The following table gathers the maximum atomic spin moment and maximum gap near the Fermi level of 7 point defects in crystals that contain aluminium. All values come from calculations with PBE+D3(BJ), carried out in CP2K. The crystal structures used here had been relaxed beforehand with r2SCAN.

```json
[
  {"crystal": "Al2GaInN4", "crystal structure": "I-4", "defect": "Ga vacancy, cell of 39 atoms", "max. spin moment of an atom (μB)": 0.70, "max. gap near the Fermi level (eV)": 1.3},
  {"crystal": "AlInO3", "crystal structure": "P6_3/mmc", "defect": "N-doped, cell of 30 atoms", "max. spin moment of an atom (μB)": 0.61, "max. gap near the Fermi level (eV)": 1.9},
  {"crystal": "MgAlInO4", "crystal structure": "Imma", "defect": "Mg vacancy, cell of 27 atoms", "max. spin moment of an atom (μB)": 0.54, "max. gap near the Fermi level (eV)": 2.1},
  {"crystal": "AlN", "crystal structure": "zinc blende", "defect": "Si-doped, cell of 32 atoms", "max. spin moment of an atom (μB)": 0.49, "max. gap near the Fermi level (eV)": 1.4},
  {"crystal": "LuAl2GaO6", "crystal structure": "R3", "defect": "Al vacancy (site 2 of 2), cell of 39 atoms", "max. spin moment of an atom (μB)": 0.47, "max. gap near the Fermi level (eV)": 3.7},
  {"crystal": "AlBN2", "crystal structure": "Pmc2_1", "defect": "Pb-doped, cell of 32 atoms", "max. spin moment of an atom (μB)": 0.32, "max. gap near the Fermi level (eV)": 2.0},
  {"crystal": "LuAl3O6", "crystal structure": "R3", "defect": "Hg-doped, cell of 40 atoms", "max. spin moment of an atom (μB)": 0.14, "max. gap near the Fermi level (eV)": 3.6}
]
```

The table suggests that the maximum gap near the Fermi level generally runs against the maximum atomic spin moment: crystals whose maximum atomic spin moment is larger mostly have a maximum gap near the Fermi level that is smaller. N-doped AlInO3 is one case that doesn't fit. Its maximum atomic spin moment of 0.61 μB is larger than the 0.49 μB of Si-doped AlN. Its maximum gap near the Fermi level of 1.9 eV is larger than the 1.4 eV of Si-doped AlN. In the table, the Al vacancy in LuAl2GaO6 has the largest maximum gap near the Fermi level and the Ga vacancy in Al2GaInN4 the smallest, with values of 3.7 eV and 1.3 eV respectively. Splitting the table into the 4 crystals that contain oxygen and those that do not, we find mean values of the maximum gap near the Fermi level of 2.8 eV and 1.6 eV respectively.